Calculations with PBE in SIESTA 5.4.2 give the degree of spin polarisation near the Fermi level, maximum atomic spin moment and density of states near the Fermi level of the 14 crystals that contain lead listed in the table below. All crystal structures were first relaxed with a different method, namely PBEsol, and then used in these calculations. One column stands apart: the mean atomic mass is fixed by the formula and is not a result of the calculations.

```
crystal	structure	degree of spin polarisation (%)	max. spin moment of an atom (μB)	DOS within 0.2 eV of the Fermi level (states/eV per atom)	mean atomic mass (u)
ZrTi2PbO6	I-42m	41	0.53	0.52	49.0
ZrTi2PbO6	P4/mmm	35	0.67	0.51	49.0
CaVPbO4	I4mm	83	0.85	0.27	51.7
Co3NiSiPb	P3m1	50	0.99	1.14	78.5
HfRuPb2O6	I4mm	90	1.32	0.29	79.0
Sr2RuPbO6	P4/mmm	74	1.66	0.30	58.0
CdCoPb2O4	P4/mmm	60	1.76	0.58	81.2
LaFe2PbO6	R32	47	2.79	0.34	55.4
MnFePb2O6	P4/mmm	45	2.94	0.35	62.1
MnPb	P2_13	42	3.46	0.93	131.1
NbMnSi2Pb2	C2/m	25	3.62	0.59	103.1
HfMnSi2Pb2	C2/m	30	3.70	0.59	117.3
TiMnSi2Pb2	C2/m	26	3.73	0.66	95.6
CrPb2	P6_222	1	4.01	0.58	155.5
```

Of all the crystals in the table, CrPb2 has the largest maximum atomic spin moment, 4.01 μB, and ZrTi2PbO6 (I-42m) the smallest, 0.53 μB. On the whole, the mean atomic mass is higher where the maximum atomic spin moment is larger. This is a tendency, not a strict law.

The tendency does not hold for LaFe2PbO6 and Co3NiSiPb. Here the crystal with the larger maximum atomic spin moment, LaFe2PbO6 (2.79 μB against 0.99 μB), has the lower mean atomic mass: 55.4 u against 78.5 u. The comparison of TiMnSi2Pb2 with MnPb likewise runs against the trend. The maximum atomic spin moment of TiMnSi2Pb2 is larger (3.73 μB versus 3.46 μB), but its mean atomic mass of 95.6 u is lower than the 131.1 u of MnPb. It is useful to split the table. The 5 crystals that contain manganese average 3.49 μB in maximum atomic spin moment, while the others average 1.62 μB.

Whether all of these crystals can be made is not something a calculation of this kind can show, and some are known only on paper.